### Calculation of effective hole mass, formation energy, effective electron mass and minimum direct gap for crystals that contain germanium

In the table, calculated values of the effective hole mass, formation energy, effective electron mass and minimum direct gap are given for 9 crystals that contain germanium. The calculations were performed with SIESTA at the AM05 level.

```
crystal    structure  hole mass (mₑ)  formation energy (eV/atom)  electron mass (mₑ)  minimum direct gap (eV)
HfSi2GeO8       Cmm2             1.7                      -2.478                0.40                      2.3
HfSi2GeO8         Cm             4.3                      -2.440                0.55                      3.6
Si2GeSnO8       Cmm2             1.4                      -1.999                0.30                      1.9
Zn4SiGeO8       P3m1             1.3                      -1.690                0.29                      2.0
SiGeO4       P-42_1m             1.3                      -2.176                0.33                      2.5
GeSnO4       P-42_1m             1.5                      -1.591                0.15                      0.3
Mg2SiGeO6         Cm             2.9                      -2.394                0.40                      3.4
Cd4SiGeO8       P3m1             1.4                      -1.520                0.25                      1.0
SiGeSn2O8       Cmm2             1.6                      -1.724                0.20                      0.9
```

The formation energy ranges from -2.478 eV/atom for HfSi2GeO8 (Cmm2) to -1.520 eV/atom for Cd4SiGeO8. The effective electron mass and the formation energy are found to change in opposite directions in most cases. HfSi2GeO8 (Cm) goes against this: its effective electron mass is larger than that of HfSi2GeO8 (Cmm2) (0.55 mₑ against 0.40 mₑ), yet its formation energy is higher (-2.440 eV/atom against -2.478 eV/atom).